## Computed maximum atomic spin moment, degree of spin polarisation near the Fermi level and density of states near the Fermi level for a set of crystals of three elements

Calculated values (rSCAN, GPAW) of the maximum atomic spin moment, degree of spin polarisation near the Fermi level and density of states near the Fermi level for 13 crystals of three elements follow. Structures had been relaxed with PBEsol before these calculations.

| crystal | structure | max. spin moment of an atom (μB) | degree of spin polarisation (%) | DOS within 0.2 eV of the Fermi level (states/eV per atom) |
|---|---|---|---|---|
| CeRu2Si2 | I4/mmm | 0.37 | 37.1 | 1.02 |
| Cs2CuF6 | Fm-3m | 0.60 | 100.0 | 0.59 |
| MnFeB8 | P2/m | 0.70 | 23.3 | 0.16 |
| VNiSi | half-Heusler | 0.91 | 94.8 | 1.14 |
| VPtSi | half-Heusler | 1.07 | 100.0 | 0.64 |
| LiIrF6 | R-3 | 1.31 | 100.0 | 0.66 |
| FeCoB2 | Pmn2_1 | 1.72 | 57.6 | 0.43 |
| Co2NCl | P3m1 | 1.88 | 1.5 | 0.65 |
| Fe4Si3Pb | R3 | 1.92 | 49.4 | 0.70 |
| FeCoCu | P3m1 | 2.71 | 72.9 | 1.01 |
| MnFe2Co | P4/mmm | 2.76 | 63.2 | 0.49 |
| Fe2CoPt | Pmmm | 3.01 | 68.2 | 0.86 |
| FeNiPt2 | P4/mmm | 3.36 | 54.1 | 0.55 |

No clear link between degree of spin polarisation near the Fermi level and density of states near the Fermi level appears here.